### Computed lattice parameter c, lattice parameter b and mean nearest-neighbour distance for crystals of space group P2 that contain gallium

All values in the table were calculated with MACE-MPA-0 using MACE. They cover the lattice parameter c, lattice parameter b and mean nearest-neighbour distance of 6 crystals of space group P2 that contain gallium. These calculations do not show whether all of these crystals can be made. Some exist only on paper.

```
crystal,c (Å),b (Å),mean nearest-neighbour distance (Å)
BaCaAl7Ga,6.462,6.3072,2.81
GaSiGeO6,5.424,5.9351,1.68
GaCuW2O8,5.033,5.7895,1.92
AlGaIn2As2N2,5.261,5.5433,2.16
Al2Ga2Sb2PN,5.974,5.3547,2.21
AlGa2InP2N2,5.037,5.2327,2.11
```

- In the table, GaCuW2O8 has the smallest lattice parameter c, 5.033 Å, and BaCaAl7Ga the largest, 6.462 Å.
- The mean nearest-neighbour distance follows the lattice parameter c in most cases: a larger lattice parameter c, a larger mean nearest-neighbour distance.
- Compare GaSiGeO6 and AlGa2InP2N2: lattice parameter c 5.424 Å and 5.037 Å, mean nearest-neighbour distance 1.68 Å and 2.11 Å. Despite the larger lattice parameter c, GaSiGeO6 has the smaller mean nearest-neighbour distance.